This brief covers 20 crystals that contain silicon. Their mean nearest-neighbour distance and density were calculated with LDA, run in GPAW 26.7.0. Mean atomic masses are given for reference and follow from the formulae.

| crystal | mean atomic mass (u) | mean nearest-neighbour distance (Å) | density (g/cm³) |
|---|---|---|---|
| HfSiO4 (I4_1/amd) | 45.10 | 1.7055 | 7.1 |
| ZrSiN2O (Cc) | 32.66 | 1.7213 | 3.6 |
| ZrTiSi2O8 (Immm) | 26.94 | 1.8286 | 4.7 |
| ZnCdSiGeO6 (R3) | 37.45 | 1.8560 | 6.3 |
| SiGe2C (P-4m2) | 46.34 | 2.1294 | 4.8 |
| Ti2MoSiC2 (P-6m2) | 40.63 | 2.1753 | 5.9 |
| Co2NiSi6 (P-3m1) | 38.34 | 2.2711 | 5.1 |
| SiGeP2 (P3m1) | 40.67 | 2.2828 | 3.0 |
| Ni4SiGe3 (Pm) | 60.09 | 2.2845 | 8.0 |
| ZrCo6Si4Ge2 (P3m1) | 54.03 | 2.3481 | 7.6 |
| NiSiGe (P4/mmm) | 53.14 | 2.3531 | 6.4 |
| Ru2SiGe (P2_1) | 75.71 | 2.3972 | 9.5 |
| Si5Sn3 (Pm) | 62.07 | 2.4163 | 4.2 |
| Si2Sn (I-4m2) | 58.29 | 2.4689 | 4.1 |
| TiSiSe (P4/nmm) | 51.64 | 2.5521 | 5.6 |
| Hf2Si (R-3m) | 128.35 | 2.5637 | 10.8 |
| ZrSi (Pnma) | 59.65 | 2.5701 | 5.9 |
| TaNbSi (Fmmm) | 100.65 | 2.5769 | 10.7 |
| Ta3Si (Pm-3n) | 142.73 | 2.5909 | 14.9 |
| Hf4SiGe3S4 (I-42m) | 90.68 | 2.5915 | 9.2 |

The mean nearest-neighbour distance of Hf4SiGe3S4 is the largest in the table, at 2.5915 Å, and that of HfSiO4 the smallest, at 1.7055 Å. The mean nearest-neighbour distance and the mean atomic mass broadly move together: crystals with a larger mean nearest-neighbour distance generally have a higher mean atomic mass.

Compare TiSiSe with Ni4SiGe3: the mean nearest-neighbour distance is 2.5521 Å against 2.2845 Å, so larger for TiSiSe, while the mean atomic mass of TiSiSe is lower, 51.64 u against 60.09 u. With mean nearest-neighbour distance values of 2.5521 Å and 2.5769 Å, TiSiSe and TaNbSi are nearly matched, while their mean atomic mass values of 51.64 u and 100.65 u are not.

Volumes from LDA tend to be a little smaller than measured ones, which makes densities slightly high.